Listed here are 10 films with (11-20) faces with their density of states near the Fermi level and work function, all calculated at the LDA level using VASP. The crystal structures had been relaxed beforehand with PBEsol.

| crystal | crystal structure | film | DOS within 0.2 eV of the Fermi level (states/eV per atom) | work function (eV) |
|---|---|---|---|---|
| Re3N(11-20) | P-6m2 | 7.0 Å | 0.79 | 5.03 |
| CoNiSbAs(11-20) | P3m1 | 7.4 Å | 0.78 | 4.97 |
| MoN(11-20) | WC type | 7.1 Å | 0.71 | 4.61 |
| GeSnPbC(11-20) | P3m1 | 6.1 Å | 0.53 | 4.25 |
| Ca2N(11-20) | R-3m | 10.7 Å | 0.37 | 2.52 |
| Si7Pb(11-20) | R3m | 9.9 Å | 0.27 | 4.68 |
| Si5Ge4C(11-20) | R3m | 7.5 Å | 0.26 | 5.01 |
| Li2Si(11-20) | R-3m | 6.5 Å | 0.25 | 3.71 |
| Si3GeSn2C4(11-20) | R3m | 6.8 Å | 0.18 | 4.75 |
| Si2GeC(11-20) | P3m1 | 3.4 Å | 0.11 | 4.72 |

Knowing the work function of a crystal here says little about its density of states near the Fermi level. Of these crystals, Re3N(11-20) has the largest work function, at 5.03 eV, whilst Ca2N(11-20) has the smallest work function, at 2.52 eV.